## Values of elastic constant C33 and band gap in crystals of space group R3m that contain selenium

For 12 crystals of space group R3m that contain selenium, the table reports the elastic constant C33 and band gap as calculated with PBE+D3(BJ) in VASP 6.6.1.

```
crystal,C33 (GPa),band gap (eV)
BiSbSe3,48.6,0.0
SnSeS,65.2,0.0
Sc2TeSe2,56.3,0.2
Sb2Te2Se,53.5,0.2
AsPTe2Se,51.6,0.3
SbAsSe3,49.1,0.3
InSbSe3,40.2,0.4
Bi2Te2Se,50.5,0.4
Sc2Te2Se,51.9,0.4
Mo2TeSeS2,65.6,0.4
HgPbSe2,27.0,0.6
ScSbSe3,58.7,0.7
```

No crystal here exceeds Mo2TeSeS2 in elastic constant C33 (65.6 GPa), and none falls below HgPbSe2 (27.0 GPa). No clear pattern connects the band gaps in this table with the elastic constants C33.